## Crystals with the bcc structure: shear modulus and volume per atom

This table covers 6 crystals with the bcc structure. Its columns give the shear modulus and volume per atom. The numbers come from AM05 calculations run in SIESTA 5.4.2.

| crystal | shear modulus (GPa) | volume per atom (Å³) |
|---|---|---|
| Na | 4.51 | 36.67 |
| Cr | 141.59 | 11.14 |
| W | 162.23 | 15.72 |
| Li | 4.15 | 20.16 |
| Mo | 128.46 | 15.35 |
| Sc | 13.29 | 24.01 |

Now compare the shear modulus with the volume per atom. Crystals with a higher shear modulus mostly have a smaller volume per atom. This is a tendency, not a strict rule. The trend has exceptions, and Na and Li are one example. Na has a higher shear modulus than Li (4.51 GPa versus 4.15 GPa). Still, the volume per atom of Na is larger (36.67 Å³ versus 20.16 Å³). The volume per atom is largest for Na. Its value is 36.67 Å³. The volume per atom is smallest for Cr. Its value is 11.14 Å³.